Using UPET with PET-OMat-S, surface energy and mean nearest-neighbour distance were calculated for 18 films with (100) faces. The table gives the results.

| crystal | crystal structure | film | surface energy (J/m²) | mean nearest-neighbour distance (Å) |
|---|---|---|---|---|
| Sr4BiSb(100) | I4mm | 10.0 Å | 0.35 | 3.3741 |
| Ga2In3(100) | I4/mmm | 5.1 Å | 0.45 | 3.0555 |
| SrSi(100) | Cmcm | 4.8 Å | 0.61 | 2.7603 |
| ScSnSe2I(100) | I-4m2 | 6.8 Å | 0.25 | 2.7049 |
| ZnNiSn8(100) | C222 | 9.7 Å | 0.50 | 2.6710 |
| CaPd2As2(100) | I4/mmm | 8.7 Å | 0.66 | 2.6103 |
| TaAs(100) | I4_1md | 6.9 Å | 2.18 | 2.5739 |
| Y2AlNi2(100) | Immm | 6.2 Å | 1.33 | 2.5708 |
| TaNbP2(100) | Imm2 | 6.7 Å | 2.54 | 2.4735 |
| Al5As4P(100) | Imm2 | 8.0 Å | 0.73 | 2.4152 |
| Fe2CoNi(100) | Imm2 | 6.2 Å | 2.33 | 2.4067 |
| Ga3Co(100) | P4_2/mnm | 12.4 Å | 1.40 | 2.3895 |
| Y2Sc2InN5(100) | C2/m | 19.2 Å | 2.42 | 2.2381 |
| Hf4CN2(100) | I4/mmm | 11.2 Å | 1.57 | 2.2157 |
| TiTa2C3(100) | C2/m | 6.6 Å | 1.48 | 2.1734 |
| Ti5MoN6(100) | C2/m | 4.5 Å | 2.51 | 2.0684 |
| Si2GeSnC2(100) | Imm2 | 9.3 Å | 1.45 | 2.0411 |
| Si3GeC2(100) | I-4m2 | 6.6 Å | 1.25 | 1.9460 |

Crystals with a larger mean nearest-neighbour distance mostly have a lower surface energy, though not in every case. TaNbP2(100) and Si3GeC2(100) go against this: TaNbP2(100) has the larger mean nearest-neighbour distance (2.4735 Å against 1.9460 Å), yet its surface energy is higher, 2.54 J/m² against 1.25 J/m². With mean nearest-neighbour distances of 2.0684 Å and 2.0411 Å, Ti5MoN6(100) and Si2GeSnC2(100) are close, but their surface energies of 2.51 J/m² and 1.45 J/m² are not.